**Table of surface energy and mean nearest-neighbour distance for films with (11-20) faces**

Using PET-OMat-S+D3(BJ) in UPET 0.3.1, we calculate the surface energy and mean nearest-neighbour distance for each of 15 films with (11-20) faces. The table shows the values.

| crystal | crystal structure | film | surface energy (J/m²) | mean nearest-neighbour distance (Å) |
|---|---|---|---|---|
| Al2InN3(11-20) | P3m1 | 4.9 Å | 2.1 | 1.8750 |
| LiNbO3(11-20) | R3c | 7.7 Å | 1.4 | 1.8971 |
| ScGaInN3(11-20) | P3m1 | 9.5 Å | 2.2 | 2.0654 |
| ScInN2(11-20) | P3m1 | 7.1 Å | 1.8 | 2.0669 |
| Gd2O3(11-20) | P-3m1 | 3.7 Å | 1.4 | 2.1570 |
| MgZn2S3(11-20) | R3m | 7.7 Å | 0.7 | 2.3065 |
| Zn3CdS4(11-20) | P3m1 | 9.8 Å | 0.6 | 2.3251 |
| Al2InP3(11-20) | P3m1 | 4.0 Å | 0.8 | 2.3423 |
| Al2AsP(11-20) | R3m | 5.9 Å | 1.1 | 2.3650 |
| Zn3CdSe2S2(11-20) | P3m1 | 10.0 Å | 0.5 | 2.3821 |
| Cd4HgS5(11-20) | R3m | 8.4 Å | 0.5 | 2.4918 |
| Ca2IN(11-20) | R-3m | 5.6 Å | 0.9 | 2.5351 |
| La2ZnP2Te(11-20) | P-6m2 | 4.6 Å | 0.7 | 2.5447 |
| AlGa2Sb3(11-20) | P3m1 | 8.8 Å | 0.7 | 2.6606 |
| CdTe(11-20) | wurtzite | 4.7 Å | 0.3 | 2.7787 |

Sorting the rows by surface energy shows that the mean nearest-neighbour distance mostly drops along the way, so a higher surface energy tends to mean a smaller mean nearest-neighbour distance. Ca2IN(11-20) and Zn3CdS4(11-20) go against this tendency: Ca2IN(11-20) has the higher surface energy (0.9 J/m² against 0.6 J/m²), yet its mean nearest-neighbour distance is larger, 2.5351 Å against 2.3251 Å. The tendency fails for AlGa2Sb3(11-20) and Zn3CdSe2S2(11-20) too. Here AlGa2Sb3(11-20) reaches the higher surface energy (0.7 J/m² against 0.5 J/m²), and yet the mean nearest-neighbour distance of AlGa2Sb3(11-20) is larger than that of Zn3CdSe2S2(11-20), at 2.6606 Å compared with 2.3821 Å. The mean nearest-neighbour distance is largest for CdTe(11-20), at 2.7787 Å, and smallest for Al2InN3(11-20), at 1.8750 Å.